Below are 11 scandium-doped crystals with their gap between filled and empty levels, change in volume per atom and substitution energy. All values were calculated with PBE using VASP.

| crystal | crystal structure | defect | gap between filled and empty levels (eV) | change in volume (%) | substitution energy (eV) |
|---|---|---|---|---|---|
| YTaO4 | C2/c | Sc-doped, cell of 24 atoms | 3.88 | -2.50 | 1.0 |
| Ba2SrTi3O9 | Amm2 | Sc-doped, cell of 30 atoms | 0.00 | 1.26 | 1.3 |
| Al5GaP3N3 | Cm | Sc-doped, cell of 36 atoms | 0.34 | 1.53 | -1.0 |
| Y3SiBrN4 | P-43m | Sc-doped, cell of 36 atoms | 1.81 | -1.17 | 0.2 |
| Zr3HfO8 | Amm2 | Sc-doped, cell of 24 atoms | 0.00 | -0.08 | 2.6 |
| Y4ZrHfO10 | Amm2 | Sc-doped, cell of 32 atoms | 4.39 | -1.58 | 0.3 |
| LaYAl2O6 | R32 | Sc-doped, cell of 40 atoms | 3.82 | -0.55 | 1.1 |
| AlAgO2 | R-3m | Sc-doped, cell of 28 atoms | 1.54 | 3.25 | -0.8 |
| MgAlInO4 | R3m | Sc-doped, cell of 28 atoms | 0.00 | 2.99 | -0.5 |
| LuAl2BiO6 | R3 | Sc-doped, cell of 40 atoms | 3.35 | -1.43 | -5.5 |
| GaInN2 | P3m1 | Sc-doped, cell of 36 atoms | 0.55 | -0.58 | -3.5 |

As a tendency, a larger change in volume per atom goes with a smaller gap between filled and empty levels. For Sc-doped AlAgO2 and Sc-doped Zr3HfO8 the order is different: Sc-doped AlAgO2 has the larger change in volume per atom (3.25 % versus -0.08 %), while its gap between filled and empty levels (1.54 eV) is larger than that of Sc-doped Zr3HfO8 (0.00 eV). A further exception is Sc-doped LaYAl2O6 against Sc-doped Y3SiBrN4. Sc-doped LaYAl2O6 has the larger change in volume per atom (-0.55 % against -1.17 %), yet its gap between filled and empty levels, at 3.82 eV, is larger than the 1.81 eV of Sc-doped Y3SiBrN4. Crystals that contain yttrium (4 in the table) average 3.47 eV in gap between filled and empty levels, and the rest 0.83 eV. Energies are given for neutral defects, taking the pure elements as the source and sink of atoms.